### Results for crystals of the Cu3Au type: formation energy and lattice parameter a

Calculations with PBE in GPAW 26.7.0 were carried out for 7 crystals of the Cu3Au type. The table gives the resulting formation energy and lattice parameter a.

```
crystal	formation energy (eV/atom)	a (Å)
Cu3As	0.04	3.76
Nb3Si	-0.25	4.06
LiGa3	-0.19	4.09
CaTl3	-0.24	4.88
MgPb3	-0.02	4.90
CaPb3	-0.33	4.96
SrPb3	-0.36	5.05
```

Crystals with a larger lattice parameter a tend to have a lower formation energy, although the relation is not strict. One departure from the trend concerns MgPb3 and Nb3Si. With a lattice parameter a of 4.90 Å, MgPb3 lies above Nb3Si at 4.06 Å, but its formation energy, -0.02 eV/atom, is higher than that of Nb3Si, -0.25 eV/atom. Along the series MgPb3 4.90 Å, CaPb3 4.96 Å, SrPb3 5.05 Å, in which a single element is exchanged for the one below it in its group, the lattice parameter a becomes larger at each step. The lattice parameter a ranges from 3.76 Å for Cu3As to 5.05 Å for SrPb3.